Calculated densities of states near the Fermi level for crystals that contain titanium

For 8 crystals that contain titanium, the densities of states near the Fermi level were obtained from vdW-DF2 calculations carried out in SIESTA, and the results are compiled below. The crystal structures had been relaxed beforehand with PBE. Unlike the other quantities, the mean atomic mass is fixed by the chemical formula and requires no calculation.

```
crystal,mean atomic mass (u),DOS within 0.2 eV of the Fermi level (states/eV per atom)
Zr2HfTiN4 (Imm2),58,0.3
BaSrTiRuO6 (P4mm),47,0.4
TiAl2CoNi2 (P3m1),46,0.8
TiNiSi2 (Pmn2_1),41,0.4
YTiO3 (cubic perovskite),37,0.4
Ti2CN (R-3m),30,0.4
TiC (rock salt),30,0.1
TiVO4 (Cmmm),27,0.5
```

Among the crystals listed, TiAl2CoNi2 exhibits the highest density of states near the Fermi level, at 0.8 states/eV per atom, while TiC exhibits the lowest, at 0.1 states/eV per atom. A clear connection between density of states near the Fermi level and mean atomic mass cannot be established from these data.

The synthesisability of these crystals is not addressed by calculations of this type, and a number of them are purely hypothetical.